Here are 17 crystals of space group P-4m2. The Young's modulus, elastic constant C12 and elastic constant C13 in each row come from PET-OMat-S calculations run in UPET 0.3.1.

```
crystal      Young's modulus (GPa)  C12 (GPa)  C13 (GPa)
Li2VSe2                       29.5      29.83      19.61
InAuP2                        51.9      45.72      52.94
LuMgAl3In3                    53.1      31.98      43.02
KNbCuN2                       53.9      68.81      19.53
TiAl2GaAs4                    59.9      28.53      51.19
MgZn3Se4                      62.3      23.73      42.38
GaInAs2                       73.7      20.09      38.08
Sc3Ta3Cd2                     96.8      79.54      79.28
Ti2Al3Co3                    137.5     143.85     114.55
ZrNbO4                       174.6     195.04      60.48
Fe3Co2Pt3                    183.3     130.44      95.90
Mn3Co3Si2                    198.1     127.81      78.94
Mn3Co3Pt2                    207.6     129.45     112.43
Li2Co3Ni3C2                  209.1      76.05      77.10
MnFeNi4Pt2                   223.2     111.10     110.52
Fe2Co3Ni3                    224.1     135.50     149.34
GeC3                         487.1      38.41     123.26
```

Crystals with a higher elastic constant C13 mostly have a higher elastic constant C12 too. Compare GeC3 and ZrNbO4. The elastic constant C13 of GeC3 is higher, 123.26 GPa against 60.48 GPa, but its elastic constant C12 is lower: 38.41 GPa against 195.04 GPa. A further exception is TiAl2GaAs4 compared with KNbCuN2. By elastic constant C13, TiAl2GaAs4 comes out ahead with 51.19 GPa against 19.53 GPa. Its elastic constant C12 is nonetheless lower, 28.53 GPa against 68.81 GPa. The 6 crystals that contain cobalt have a mean elastic constant C12 of 123.85 GPa. The others average 61.16 GPa.